**Table of density and mean nearest-neighbour distance for crystals of space group Ima2 that contain carbon**

This entry holds the density and mean nearest-neighbour distance of 8 crystals of space group Ima2 that contain carbon, as calculated with PBEsol in VASP 6.6.1.

```
crystal	density (g/cm³)	mean nearest-neighbour distance (Å)
CS2	2.2	1.8327
GePbB2C	6.6	1.8959
Ta3CN2	14.0	2.0835
Se2C	4.0	1.9880
SiGeC	4.6	1.8632
ZrWC	12.2	2.3920
CO2	2.6	1.3858
SnCN2	6.3	1.6842
```

The largest mean nearest-neighbour distance in the table belongs to ZrWC (2.3920 Å), the smallest to CO2 (1.3858 Å). On the whole, the density rises with the mean nearest-neighbour distance: where the mean nearest-neighbour distance is larger, the density is mostly higher too. For Se2C and SnCN2 the order is different: Se2C has the larger mean nearest-neighbour distance (1.9880 Å versus 1.6842 Å), while its density (4.0 g/cm³) is lower than that of SnCN2 (6.3 g/cm³).